Calculations with PBEsol in SIESTA were carried out for 14 crystals of space group Pm that contain phosphorus. The table lists the resulting band gaps. The mean atomic mass listed was obtained from the formula of each crystal.

```
crystal	mean atomic mass (u)	band gap (eV)
Al2B2PN3	18.6	0.00
MnNiB2P2	32.9	0.00
Al3GaP4	34.3	1.51
NbSb2PO10	37.7	0.00
Al2Ga4SbP5	50.8	0.58
AlIn5B2P8	54.4	0.18
AlIn2P2N	55.4	0.00
AlGa4In3P8	56.1	1.14
AlGaIn2P4	56.3	1.15
AlGa3As3P	61.5	1.04
AlGa2In5P8	61.8	0.92
NaLaZn2Cd2P4	64.1	0.71
AlIn3As3P	78.4	0.41
Ta3NbP4	95.0	0.00
```

A pair with almost equal mean atomic mass but distinct band gap was AlIn2P2N and AlGaIn2P4: 55.4 u and 56.3 u, against 0.00 eV and 1.15 eV. The mean atomic mass and the band gap appeared unrelated for this set.